# Calculated minimum optical phonon frequency, mean nearest-neighbour distance and maximum zone-centre phonon frequency without LO shift of crystals that contain cadmium

The table below lists the minimum optical phonon frequency, mean nearest-neighbour distance and maximum zone-centre phonon frequency without LO shift of 17 crystals that contain cadmium, calculated with PBE in the unnamed code.

```
crystal     structure  min. optical phonon at Γ (cm⁻¹)  mean nearest-neighbour distance (Å)  max. phonon at Γ, no LO shift (cm⁻¹)
Cd2GeSnO6          R3                             78.9                               2.0177                                 667.9
CdSnTeS           R3m                             51.6                               2.8970                                 161.3
Ga2CdTe4          I-4                             49.6                               2.7004                                 201.6
CdF2             Pnma                             47.5                               2.2932                                 372.8
CdF2         P4_2/mnm                             46.1                               2.2567                                 427.6
Ba4MgCdSn2       R-3m                             40.9                               3.6641                                 138.7
ZnCdGeO4         Pmma                             37.2                               1.9747                                 727.4
Ba4TlCdSn2       R-3m                             32.6                               3.6696                                  88.6
CdHgS2            R3m                             31.6                               2.5754                                 273.8
Cd4SeS3          P3m1                             30.8                               2.5794                                 277.5
Cd3TeS2          P3m1                             29.3                               2.6091                                 272.6
HgCdSe2        Pmn2_1                             21.6                               2.6915                                 172.3
Cd5Te2S3          R3m                             21.1                               2.6213                                 270.9
CdHg2Te3           C2                             17.1                               2.7396                                 172.5
MgZnCd2S4        Pmmm                            -88.9                               2.6601                                 281.8
ZrHfCd2O6      P4/mmm                           -225.2                               2.2281                                 775.8
ZrHfCd2O6       Fm-3m                           -297.5                               2.2286                                 869.8
```

A crystal with a larger mean nearest-neighbour distance usually has a lower maximum zone-centre phonon frequency without LO shift, with some exceptions. MgZnCd2S4 and CdHgS2 run against this tendency. MgZnCd2S4 has the larger mean nearest-neighbour distance of the two (2.6601 Å and 2.5754 Å), while its maximum zone-centre phonon frequency without LO shift is higher (281.8 cm⁻¹ and 273.8 cm⁻¹). A further exception is ZrHfCd2O6 (Fm-3m) against Cd2GeSnO6: its mean nearest-neighbour distance is larger (2.2286 Å against 2.0177 Å), yet its maximum zone-centre phonon frequency without LO shift is higher (869.8 cm⁻¹ against 667.9 cm⁻¹). Among these crystals, Ba4TlCdSn2 has the largest mean nearest-neighbour distance, at 3.6696 Å, and ZnCdGeO4 the smallest, at 1.9747 Å. The table reports imaginary frequencies with a negative sign. Where one appears, the structure is unstable in its present form.